### Results for crystals that contain platinum: formation energy, density of states near the Fermi level and net spin moment per atom

This memo collects calculated formation energy, density of states near the Fermi level and net spin moment per atom for 6 crystals that contain platinum. The calculations were run with PBE in VASP. The mean atomic mass in the table is not a result of the calculations. It follows directly from the formula.

| crystal | formation energy (eV/atom) | DOS within 0.2 eV of the Fermi level (states/eV per atom) | mean atomic mass (u) | net moment per atom (μB) |
|---|---|---|---|---|
| NiPt (P4/nmm) | −0.036 | 1.45 | 126.9 | 0.5 |
| MnNi3Pt4 (P4mm) | −0.144 | 1.42 | 126.4 | 0.8 |
| MnPt4 (I4/mmm) | −0.176 | 1.19 | 167.1 | 0.8 |
| FeNiPt2 (Pmmm) | −0.193 | 1.06 | 126.2 | 1.1 |
| Fe2Co3Pt (Cmmm) | −0.028 | 0.86 | 80.6 | 1.8 |
| Mn2ZnPt (P4mm) | −0.100 | 0.61 | 92.6 | 1.7 |

The net spin moment per atom and the density of states near the Fermi level mostly move in opposite directions. A crystal with a larger net spin moment per atom usually has a lower density of states near the Fermi level. One exception: Fe2Co3Pt has a larger net spin moment per atom than Mn2ZnPt (1.8 μB against 1.7 μB), while the density of states near the Fermi level of Fe2Co3Pt is higher (0.86 states/eV per atom against 0.61 states/eV per atom). The largest net spin moment per atom in the table belongs to Fe2Co3Pt (1.8 μB), and the smallest belongs to NiPt (0.5 μB).